We calculated the band gap on the k-point mesh and maximum atomic spin moment of 8 crystals of space group C2/m with PBE+U, using VASP, and the results are listed below. Zero stands for any gap under 0.1 eV.

```
crystal      gap on the k-point mesh (eV)  max. spin moment of an atom (μB)
LiAlNi3O5                            3.41                              1.77
Li3NbNi4O8                           2.14                              1.76
Rb2V2O3F2                            1.70                              1.84
Ca2Mn3O8                             1.52                              3.14
FeCo3Ge2O8                           1.44                              3.74
Rb2Nb4V2O13                          0.20                              2.54
Hf2MnAg2F14                          0.00                              4.47
K2Cr9O19                             0.00                              2.61
```

If you compare pairs of crystals, the one with the larger maximum atomic spin moment mostly has the smaller band gap on the k-point mesh. An example that breaks the pattern: Ca2Mn3O8 (maximum atomic spin moment 3.14 μB, band gap on the k-point mesh 1.52 eV) and Rb2Nb4V2O13 (maximum atomic spin moment 2.54 μB, band gap on the k-point mesh 0.20 eV). Although the maximum atomic spin moment of Ca2Mn3O8 is larger, its band gap on the k-point mesh is larger.